Results for crystals of three elements: birefringence and band gap

Here are the birefringence and band gap of 12 crystals of three elements. None of these values is taken from experiment: each comes from my own LDA calculation in Quantum ESPRESSO. I did not relax the structures again, as this had been done beforehand with PBEsol.

| crystal | birefringence, extraordinary less ordinary index | band gap (eV) |
|---|---|---|
| YAuO2 (P6_3/mmc) | -0.130 | 2.58 |
| LiNbO3 (R3c) | -0.035 | 3.46 |
| BaBrF (P4/nmm) | -0.023 | 4.57 |
| LiAlO2 (P4_12_12) | -0.020 | 4.63 |
| SrTiO3 (cubic perovskite) | 0.000 | 1.82 |
| BaTiO3 (cubic perovskite) | 0.000 | 1.75 |
| Cs3AlF6 (Fm-3m) | 0.000 | 6.31 |
| Cs2GeCl6 (Fm-3m) | 0.000 | 2.00 |
| Al4AsP3 (P-43m) | 0.000 | 1.15 |
| CsHF2 (I4/mcm) | 0.002 | 6.32 |
| LiBO2 (I-42d) | 0.020 | 7.03 |
| Ba3SeS2 (P-6m2) | 0.076 | 1.92 |

The birefringence ranges from -0.130 for YAuO2 up to 0.076 for Ba3SeS2. Sorting the crystals by band gap does not bring their birefringence into any recognisable order.

Band gaps calculated with LDA are usually smaller than measured ones.